Calculated maximum atomic spin moment and gap between filled and empty levels of oxygen vacancies

We collect here the maximum atomic spin moment and gap between filled and empty levels of 6 oxygen vacancies. PBE calculations in Quantum ESPRESSO 7.5 provide every value.

| crystal | crystal structure | defect | max. spin moment of an atom (μB) | gap between filled and empty levels (eV) |
|---|---|---|---|---|
| TaAlPb2O6 | P4/mmm | O vacancy (next to 2 Ta), cell of 29 atoms | 0.00 | 0.0 |
| SrTiO3 | cubic perovskite | O vacancy, cell of 39 atoms | 0.00 | 0.0 |
| Li2CuO2 | Immm | O vacancy, cell of 24 atoms | 0.56 | 0.1 |
| AlCo2O4 | Imma | O vacancy (next to 2 Al and 2 Co), cell of 27 atoms | 2.29 | 0.2 |
| MnO | R-3m | O vacancy, cell of 27 atoms | 4.03 | 0.6 |
| MnAlO3 | P-1 | O vacancy (site 3 of 3), cell of 29 atoms | 3.38 | 0.6 |

As a rule, the crystals with the larger maximum atomic spin moment also show the larger gap between filled and empty levels.